Calculated maximum zone-centre phonon frequency without LO shift, lattice parameter a and density of crystals of space group P6_422

Data: maximum zone-centre phonon frequency without LO shift, lattice parameter a and density of 10 crystals of space group P6_422, each value calculated in MACE with MACE-MPA-0.

| crystal | max. phonon at Γ, no LO shift (cm⁻¹) | a (Å) | density (g/cm³) |
|---|---|---|---|
| HgTe | 124.00 | 4.5698 | 8.45 |
| MoPb2 | 129.64 | 5.5430 | 12.52 |
| CdTe | 144.70 | 4.5650 | 6.19 |
| CrSn2 | 147.19 | 5.4758 | 7.29 |
| WSn2 | 154.24 | 5.1866 | 12.07 |
| MoSn2 | 154.39 | 5.2642 | 9.39 |
| ZnTe | 178.11 | 4.3286 | 6.03 |
| VGa2 | 228.10 | 4.8552 | 7.01 |
| MgTe | 281.89 | 4.4319 | 4.18 |
| BSbO4 | 974.60 | 5.1577 | 3.66 |

The density tends to fall as the maximum zone-centre phonon frequency without LO shift rises. MoSn2 and CdTe run against this tendency. MoSn2 has the higher maximum zone-centre phonon frequency without LO shift, 154.39 cm⁻¹ against 144.70 cm⁻¹, but its density, 9.39 g/cm³, is higher than the 6.19 g/cm³ of CdTe. Along CrSn2 147.19 cm⁻¹, MoSn2 154.39 cm⁻¹, WSn2 154.24 cm⁻¹, one element is replaced by the next in its group, and the maximum zone-centre phonon frequency without LO shift rises at some steps and falls at others.